Films with (010) faces: work function and density of states near the Fermi level

The work function and density of states near the Fermi level of 12 films with (010) faces were calculated with LDA in SIESTA and are listed below. Structures: relaxed with PBE before these calculations.

| crystal | crystal structure | film | work function (eV) | DOS within 0.2 eV of the Fermi level (states/eV per atom) |
|---|---|---|---|---|
| Ni2AgAu(010) | C2/m | 4.2 Å | 4.9 | 1.348 |
| Fe2CoNi(010) | Cm | 6.3 Å | 4.3 | 1.122 |
| TaWMo(010) | Fmm2 | 6.9 Å | 4.6 | 0.976 |
| Fe3Co(010) | – | 8 Å, Co at the surface | 4.8 | 0.962 |
| Ba2AlAs(010) | – | 8 Å, Al at the surface | 2.0 | 0.931 |
| TiPtSi2(010) | Pmc2_1 | 4.7 Å | 4.9 | 0.807 |
| TiNbB2(010) | Amm2 | 6.6 Å | 3.7 | 0.793 |
| NbSn2(010) | Fddd | 9.9 Å | 4.0 | 0.679 |
| CsYAg8(010) | C2/m | 9.4 Å | 3.6 | 0.467 |
| ZrHfTiN3(010) | Imm2 | 9.0 Å | 2.6 | 0.463 |
| PdPtSi2(010) | Pmc2_1 | 12.2 Å | 4.9 | 0.446 |
| NiIrSi2(010) | Pmc2_1 | 17.9 Å | 4.7 | 0.318 |

In this table, work function and density of states near the Fermi level show no clear relation. Average work function of the 3 crystals that contain silicon: 4.8 eV. Of the others: 3.8 eV.